Listed below are 11 point defects in crystals that contain oxygen with their gap between filled and empty levels and change in volume per atom. The values were calculated in the unnamed plane-wave code at the r2SCAN+D3(BJ)-ATM level.

```
crystal    crystal structure                      defect  gap between filled and empty levels (eV)  change in volume (%)
LaY3O6                  P3m1  Zr-doped, cell of 40 atoms                                     0.000                -0.862
BaO                NiAs type                    6.25% Br                                     0.000                 4.720
ScTaO4                  P2/c  Bi-doped, cell of 24 atoms                                     2.765                 1.965
SnO2                P4_2/mnm  Cl-doped, cell of 48 atoms                                     0.000                 3.215
LaVO4                 P2_1/c  Ta-doped, cell of 24 atoms                                     3.864                 1.780
La2O3                  P-3m1   H-doped, cell of 45 atoms                                     0.000                -0.055
LiTaO3                   R3c                    12.5% Ga                                     0.668                -0.320
ZnO                 wurtzite   F-doped, cell of 36 atoms                                     0.000                 1.684
Ba2LaRuO6                P-1   N-doped, cell of 40 atoms                                     0.456                 0.363
KNbO3                   Amm2   N-doped, cell of 40 atoms                                     0.843                 0.616
Y2O3                    Ia-3  Se-doped, cell of 40 atoms                                     3.629                 2.858
```

The changes in volume per atom did not follow the gaps between filled and empty levels in any clear way. The 4 crystals that contain lanthanum had a mean change in volume per atom of 0.306 %, the others one of 2.105 %. No crystal in the table had a change in volume per atom above that of BaO with 6.25% Br, which was 4.720 %, or below that of Zr-doped LaY3O6, which was -0.862 %.